The table below gives volume per atom, density and formation energy for 12 crystals that contain rhenium. All values were obtained from PBE+D3(BJ) calculations carried out in GPAW.

| crystal | volume per atom (Å³) | density (g/cm³) | formation energy (eV/atom) |
|---|---|---|---|
| ReTeSe (R3m) | 21.25 | 10.23 | 0.0682 |
| TiRe2WTe8 (Pm) | 23.96 | 9.39 | -0.1836 |
| Re3SnSe4S4 (Pmm2) | 19.75 | 7.86 | -0.2685 |
| Re4Se3S5 (P3m1) | 17.59 | 8.99 | -0.2909 |
| VReTe2S2 (P-6m2) | 18.74 | 8.22 | -0.4352 |
| NbReSe4 (P-6m2) | 20.08 | 8.20 | -0.5065 |
| ReWMo2Se8 (Pmm2) | 19.59 | 8.43 | -0.5161 |
| ReMo3Te4S4 (Pm) | 20.26 | 7.60 | -0.5185 |
| VReSe2S2 (P3m1) | 17.43 | 7.29 | -0.5799 |
| TaReSe2S2 (P3m1) | 18.97 | 8.59 | -0.6417 |
| TiReTeS3 (P3m1) | 19.57 | 6.48 | -0.6575 |
| NbReSe2S2 (P3m1) | 18.85 | 7.36 | -0.6595 |

Among these crystals, ReTeSe has the highest density, 10.23 g/cm³, and TiReTeS3 the lowest, 6.48 g/cm³. A higher density is mostly accompanied by a higher formation energy in this set, though not in every case. Compared with Re3SnSe4S4, TaReSe2S2 has a higher density (8.59 g/cm³ versus 7.86 g/cm³) but a formation energy that is lower (-0.6417 eV/atom versus -0.2685 eV/atom), contrary to the general tendency. For VReSe2S2 7.29 g/cm³, NbReSe2S2 7.36 g/cm³, TaReSe2S2 8.59 g/cm³, which varies one element down a group of the periodic table, each step raises the density. A mean density of 7.80 g/cm³ is found for the 8 crystals that contain sulfur, compared with 9.06 g/cm³ for the rest.